Crystals of space group Ima2: density, volume per atom and band gap

This table collects the calculated density, volume per atom and band gap of 12 crystals of space group Ima2. All values come from PBE calculations carried out in CP2K.

```
crystal   density (g/cm³)  volume per atom (Å³)  band gap (eV)
GaBSO2                3.4                14.058          1.161
HfWSi                13.2                16.394          0.000
In2TeS                5.3                30.683          0.000
InAlSb2               4.8                33.370          0.239
HfSiO4                3.0                25.260          4.800
Sr2In2O5              5.5                16.400          0.904
HfTaSi               12.4                17.329          0.000
SnSiO4                2.4                23.930          2.252
SiGeO4                2.2                20.965          3.772
Ga2AsP                4.5                22.431          0.669
GaAlSb2               4.6                30.403          0.210
HfGeO4                3.2                26.942          3.825
```

At 33.370 Å³, the volume per atom of InAlSb2 is the largest in the table. The volume per atom of GaBSO2, at 14.058 Å³, is the smallest. There is no evident connection here between volume per atom and density. Density is the mean atomic mass divided by the volume per atom. With the mass in u and the volume in Å³, multiplying by 1.6605 gives the density in g/cm³. HfWSi and Sr2In2O5 have nearly the same volume per atom (16.394 Å³ and 16.400 Å³) but clearly different densities (13.2 g/cm³ and 5.5 g/cm³). With PBE, calculated band gaps tend to fall below the measured values. With PBE, calculated volumes are generally slightly above the measured values, so the densities come out slightly low.